This table contains 9 films with (10-10) faces that contain phosphorus. Their band gap, mean nearest-neighbour distance and electron affinity were not taken from experiment but calculated with PBE in VASP.

| crystal | crystal structure | film | band gap (eV) | mean nearest-neighbour distance (Å) | electron affinity (eV) |
|---|---|---|---|---|---|
| In2AsP(10-10) | – | 8 Å, P at the surface | 0.98 | 2.56 | 4.3 |
| Mg4PBr5(10-10) | P-62m | 20.4 Å | 2.04 | 2.56 | 3.5 |
| InP(10-10) | wurtzite | 3.6 Å | 1.69 | 2.52 | 3.6 |
| Al3Ga3Sb3As2P(10-10) | P31m | 18.8 Å | 0.49 | 2.50 | 4.0 |
| Al6As5P(10-10) | P31m | 6.0 Å | 1.03 | 2.43 | 4.5 |
| AlP(10-10) | wurtzite | 13.5 Å | 1.76 | 2.35 | 3.9 |
| GaP(10-10) | wurtzite | 6.7 Å | 1.56 | 2.32 | 3.8 |
| Al2GaB3P3N3(10-10) | P31m | 14.3 Å | 1.32 | 1.74 | 3.6 |
| B6As2PN3(10-10) | P31m | 8.9 Å | 0.35 | 1.62 | 4.1 |

Crystals with a larger electron affinity tend to have a smaller band gap. An exception to this tendency is AlP(10-10): its electron affinity is larger than that of Al2GaB3P3N3(10-10) (3.9 eV against 3.6 eV), yet its band gap is larger (1.76 eV against 1.32 eV). A mean electron affinity of 4.2 eV is obtained for the 4 crystals that contain arsenic, compared with 3.7 eV for the others.